# Crystals of three elements: band gaps

Here are 7 crystals of three elements with their band gaps. These values come from SCAN+rVV10 calculations run in VASP. Before these calculations, the structures had been relaxed with a different method, r2SCAN. The mean atomic mass column needs no calculation at all, since the formula fixes it.

```
crystal   structure  band gap (eV)  mean atomic mass (u)
Al2Ni5Pt     I4/mmm           0.00                 67.81
Cu4SiGe        Imma           0.00                 59.15
Ti3Cu2Mo      P-3m1           0.00                 61.11
CdSn5Se6       C2/m           0.24                 98.32
TlPbI3         Pnma           2.53                158.46
TlPbBr3        Pnma           2.76                130.26
TlPbCl3        Pnma           3.19                103.59
```

There is a general tendency for the mean atomic mass to be higher when the band gap is larger, but it is a tendency, not a strict rule. TlPbCl3 and TlPbI3 go against the trend. The band gap is larger for TlPbCl3 (3.19 eV versus 2.53 eV), but the mean atomic mass of TlPbCl3 (103.59 u) is lower than that of TlPbI3 (158.46 u). In TlPbCl3 3.19 eV, TlPbBr3 2.76 eV, TlPbI3 2.53 eV, one element is replaced by heavier members of the same group, and each step gives a smaller value of the band gap.